# Band gap and effective electron mass of crystals that contain strontium

The table below contains 11 crystals that contain strontium. For each of them it gives the band gap and effective electron mass, which were calculated with PBEsol using VASP. Before these calculations, all structures were relaxed with a different method, PBE.

| crystal | structure | band gap (eV) | electron mass (mₑ) |
|---|---|---|---|
| CsSrICl2 | P4mm | 4.3 | 0.38 |
| SrHfAl2O6 | Imm2 | 4.0 | 1.16 |
| Sr2ZrHfO6 | P4/mcc | 3.7 | 0.67 |
| Sr2ZrHfO6 | C2/m | 3.7 | 0.61 |
| CsSrI3 | P1 | 3.5 | 0.33 |
| Sr2ZrSnO6 | P4/mbm | 2.6 | 0.37 |
| SrAl2SnO6 | R3 | 2.1 | 0.34 |
| BaSrCa2Ti4O12 | I4/mmm | 1.7 | 0.55 |
| Sr2TiPbO6 | I4/m | 1.5 | 0.39 |
| BaSr3Sn4O12 | P-42m | 1.3 | 0.28 |
| SrPdF4 | I4/mcm | 1.0 | 1.79 |

The effective electron mass ranges from 0.28 mₑ for BaSr3Sn4O12 to 1.79 mₑ for SrPdF4. In this table, the band gap and the effective electron mass show no clear relation to each other.